# Computed Young's modulus and elastic constant C44 of crystals of space group R3

This data set lists the Young's modulus and elastic constant C44 of 9 crystals of space group R3, all calculated with r2SCAN in the unnamed code.

```
crystal	Young's modulus (GPa)	C44 (GPa)
LuAl3O6	289.4	108.3
MgZnSi2O6	281.2	71.6
MgHfAl2O6	277.4	105.1
MgZnGe2O6	229.8	61.7
Li2TaNbO6	196.6	75.5
Si13C	186.1	69.9
MgZnSn2O6	181.5	53.5
LaScFeBiO6	163.2	59.3
Hg6Se5S	36.6	11.2
```

The Young's modulus ranges from 36.6 GPa for Hg6Se5S to 289.4 GPa for LuAl3O6. There is a tendency, with some exceptions, for the Young's modulus to be higher in crystals where the elastic constant C44 is higher. MgHfAl2O6 and MgZnSi2O6 go against this tendency. The elastic constant C44 of MgHfAl2O6 (105.1 GPa) is higher than that of MgZnSi2O6 (71.6 GPa), yet its Young's modulus (277.4 GPa) is lower than the Young's modulus of MgZnSi2O6 (281.2 GPa). Consider MgZnSi2O6 281.2 GPa, MgZnGe2O6 229.8 GPa, MgZnSn2O6 181.5 GPa. Here a single element moves down its group, and the Young's modulus goes down with every step. If the table is split into the 4 crystals that contain magnesium and the rest, the mean Young's modulus is 242.5 GPa for the first group and 174.4 GPa for the second.